### Computed density and net spin moment per atom of selected crystals that contain nickel

I calculated the density and net spin moment per atom for 16 crystals that contain nickel with PBEsol, using Quantum ESPRESSO, and list the results below.

\begin{tabular}{lrrr}
\hline
crystal & structure & density (g/cm³) & net moment per atom (μB) \\
\hline
Fe2CoNi & I4/mmm & 8.809 & 1.8 \\
Fe3Co3Ni2 & Pmmm & 8.942 & 1.7 \\
Mn3Ni5 & Im-3m & 8.363 & 1.7 \\
Fe2Ni2O & Cmmm & 7.751 & 1.5 \\
MnFe2Ni3 & P2/m & 8.790 & 1.5 \\
FeNi3 & Cu3Au type & 9.077 & 1.2 \\
Co2NiAg & R3m & 9.763 & 1.0 \\
Mn3NiN & P4/mmm & 7.759 & 0.9 \\
MnNi2Cu2 & I4/mmm & 8.956 & 0.8 \\
Co2NiCu2 & Immm & 9.414 & 0.7 \\
Ni3Pd & P4/mmm & 10.173 & 0.5 \\
Ni2Pt & CdI2 type & 14.111 & 0.5 \\
MnNiF4 & P4/nbm & 4.756 & 0.5 \\
BaNiF4 & Cmc2\_1 & 5.229 & 0.3 \\
LaNi2Pd3 & Cmmm & 9.751 & 0.2 \\
Ca4CoNiO6 & C2/m & 4.341 & 0.2 \\
\hline
\end{tabular}

The net spin moment per atom and the density do not follow each other in any clear way here. Of all entries, Ni2Pt shows the highest density (14.111 g/cm³) and Ca4CoNiO6 the lowest (4.341 g/cm³).